**Calculated ionisation energy, minimum direct gap and electron affinity of films with (11-20) faces**

Below are 8 films with (11-20) faces with their ionisation energy, minimum direct gap and electron affinity, all calculated with vdW-DF-C09 using SIESTA 5.4.2. Structures: relaxed with PBEsol before the calculations reported here.

```
crystal            crystal structure    film  ionisation energy (eV)  minimum direct gap (eV)  electron affinity (eV)
ScAlN2(11-20)                   P3m1   5.0 Å                   4.238                    1.837                   2.461
MgGeN2(11-20)                   P3m1  16.0 Å                   4.448                    0.529                   3.918
Pb5Te2Se2S(11-20)                R3m   8.8 Å                   4.797                    1.103                   3.765
InBAsP(11-20)                   P3m1   7.4 Å                   4.907                    1.135                   4.132
GaInSbN(11-20)                   R3m   3.9 Å                   4.991                    1.714                   3.433
GaAs(11-20)                 wurtzite   6.0 Å                   5.298                    1.335                   4.435
Ga2PN(11-20)                    P3m1   3.5 Å                   5.368                    2.215                   3.153
LiTaO3(11-20)                    R3c   5.1 Å                   6.334                    3.881                   2.453
```

Crystals with a larger electron affinity mostly have a smaller minimum direct gap. An exception: GaAs(11-20) has a larger electron affinity than MgGeN2(11-20) (4.435 eV against 3.918 eV), and still its minimum direct gap of 1.335 eV is larger than that of MgGeN2(11-20), 0.529 eV. The largest electron affinity belongs to GaAs(11-20), at 4.435 eV, and the smallest electron affinity to LiTaO3(11-20), at 2.453 eV.